# Computed values: distance to the site's neighbours and density of states near the Fermi level of point defects in crystals that contain zirconium

The table below lists the distance to the site's neighbours and density of states near the Fermi level of 17 point defects in crystals that contain zirconium, all calculated with PBE in VASP.

```
crystal,crystal structure,defect,mean distance to neighbours (Å),DOS within 0.4 eV of the Fermi level (states/eV per atom)
Zr3CN2,P-3m1,8.33% Ta,2.24,0.309
ZrTa2Nb3N6,Amm2,8.33% O,2.27,0.255
Zr3Hf2N5,C2/m,20% C,2.28,0.285
ZrHfN2,P-6m2,5.56% C,2.28,0.261
Zr2AlN,P6_3/mmc,25% O,2.32,0.427
Zr4C3N,R-3m,6.25% Hf,2.34,0.171
Zr3HfN4,Pmmm,8.33% Bi,2.39,0.313
Zr6CN3,R3,"S-doped, cell of 30 atoms",2.48,0.527
ZrTiVN3,P-3m1,5.56% S,2.49,0.550
ZrHfC2,R-3m,25% F,2.67,0.384
ZrV2,cubic Laves,6.25% Ta,2.70,1.778
ZrNi,Cmcm,"Hf-doped, cell of 24 atoms",2.71,0.838
Zr4Co7Ge6,Im-3m,12.5% Hf,2.80,0.538
ZrGa3,I4/mmm,16.7% Al,2.93,0.320
ZrTi2O,Cmmm,25% W,3.05,0.799
ZrTaAlC,P-3m1,25% Pb,3.18,0.397
ZrMo2,cubic Laves,25% Hf,3.18,0.634
```

As a general pattern, the distance to the site's neighbours tends to be larger where the density of states near the Fermi level is higher. Some crystals may not follow it. Not every pair follows it. Compare ZrV2 with 6.25% Ta and ZrTaAlC with 25% Pb: the density of states near the Fermi level of ZrV2 with 6.25% Ta is 1.778 states/eV per atom, that of ZrTaAlC with 25% Pb is 0.397 states/eV per atom, but for the distance to the site's neighbours we find 2.70 Å for ZrV2 with 6.25% Ta and 3.18 Å for ZrTaAlC with 25% Pb, so the distance to the site's neighbours of ZrV2 with 6.25% Ta is smaller. If we average separately, the 9 crystals that contain nitrogen reach a mean distance to the site's neighbours of 2.34 Å, and the rest reach 2.90 Å.